A table of net spin moment per atom and volume per atom for crystals that contain antimony

This table brings together 11 crystals that contain antimony and their net spin moment per atom and volume per atom. The numbers come from rev-vdW-DF2 calculations run in VASP. Unlike the other columns, the mean atomic mass needs no calculation: it comes straight from the formula.

```
crystal     structure  mean atomic mass (u)  net moment per atom (μB)  volume per atom (Å³)
MnPtSb       P4_2/mmc                   124                       1.5                 20.36
TiGe2SbTe5       P3m1                   106                       0.1                 28.14
MnSbSe3          C2/m                    83                       0.0                 24.00
FeSbSe4         P-6m2                    82                       0.3                 22.29
MnSb2S4          C2/m                    61                       0.7                 22.68
Mn2SbP2      P6_3/mmc                    59                       0.8                 15.57
Mn2Sb2O5        P-3m1                    48                       1.1                 13.66
Ni2SbPS6         P31m                    46                       0.2                 18.99
VSbO3            P4mm                    44                       0.0                 12.11
TiSbO3           P4mm                    44                       0.0                 13.12
CrSb2F12          P-1                    35                       0.3                 13.53
```

A larger volume per atom mostly goes with a higher mean atomic mass here, although the trend is not strict. Not all crystals follow this pattern. The volume per atom is larger for MnSbSe3 (24.00 Å³) than for MnPtSb (20.36 Å³), whereas the mean atomic mass of MnSbSe3 (83 u) is lower than that of MnPtSb (124 u). Taking the 3 crystals that contain oxygen on their own, their volume per atom averages 12.96 Å³. For the remaining crystals the mean is 20.70 Å³.